**Results for crystals of space group Fm-3m that contain bromine: band gap, lattice parameter a and effective electron mass**

Calculations with PBEsol in VASP gave the band gap, lattice parameter a and effective electron mass of 16 crystals of space group Fm-3m that contain bromine. These values are collected in the table.

| crystal | band gap (eV) | a (Å) | electron mass (mₑ) |
|---|---|---|---|
| NaSr2BrO6 | 1.00 | 7.917 | 0.48 |
| Na3YBr6 | 3.09 | 11.058 | 0.41 |
| Cs3YBr6 | 4.07 | 12.172 | 0.39 |
| Li3YBr6 | 2.95 | 10.655 | 0.43 |
| Cs3LuBr6 | 4.05 | 12.073 | 0.37 |
| Cs3LaBr6 | 4.06 | 12.472 | 0.43 |
| K2ScTlBr6 | 2.70 | 11.390 | 1.03 |
| K2TeBr6 | 1.76 | 10.625 | 0.34 |
| K3LaBr6 | 3.77 | 11.881 | 0.45 |
| Cs2RbAsBr6 | 2.85 | 11.593 | 0.46 |
| K2SeBr6 | 1.49 | 10.350 | 0.31 |
| Cs2PdBr6 | 0.61 | 10.572 | 0.51 |
| K2PtBr6 | 0.97 | 10.248 | 0.41 |
| Cs2CuBiBr6 | 0.54 | 10.907 | 0.28 |
| Tl2SnBr6 | 0.87 | 10.353 | 0.24 |
| Cs2SnBr6 | 1.27 | 10.807 | 0.34 |

The effective electron mass ranges from 0.24 mₑ for Tl2SnBr6 to 1.03 mₑ for K2ScTlBr6. The table shows no clear relation between the effective electron mass and the band gap.